# Films that contain tantalum: density of states near the Fermi level, work function and mean nearest-neighbour distance

Below are the density of states near the Fermi level, work function and mean nearest-neighbour distance of 6 films that contain tantalum, all computed with PBEsol using VASP.

| crystal | crystal structure | film | DOS within 0.2 eV of the Fermi level (states/eV per atom) | work function (eV) | mean nearest-neighbour distance (Å) |
|---|---|---|---|---|---|
| Ta3Mo3As2N4(10-10) | – | 8 Å, As at the surface | 0.565 | 4.9 | 2.21 |
| HfTa4C5(100) | C2/m | 9.1 Å | 0.437 | 4.5 | 2.11 |
| ZrHf2TaSi4(100) | – | 11 Å, Ta at the surface | 0.428 | 4.2 | 2.61 |
| TaNbCN(11-20) | R3m | 7.8 Å | 0.420 | 4.0 | 2.09 |
| HfTaC2(11-20) | R-3m | 9.6 Å | 0.367 | 3.8 | 2.17 |
| TaC(001) | – | 9 Å, Ta at the surface | 0.317 | 3.6 | 2.13 |

The order by density of states near the Fermi level and the order by work function are identical for every crystal here. At 0.565 states/eV per atom, the density of states near the Fermi level of Ta3Mo3As2N4(10-10) is the highest in the table. At 0.317 states/eV per atom, that of TaC(001) is the lowest.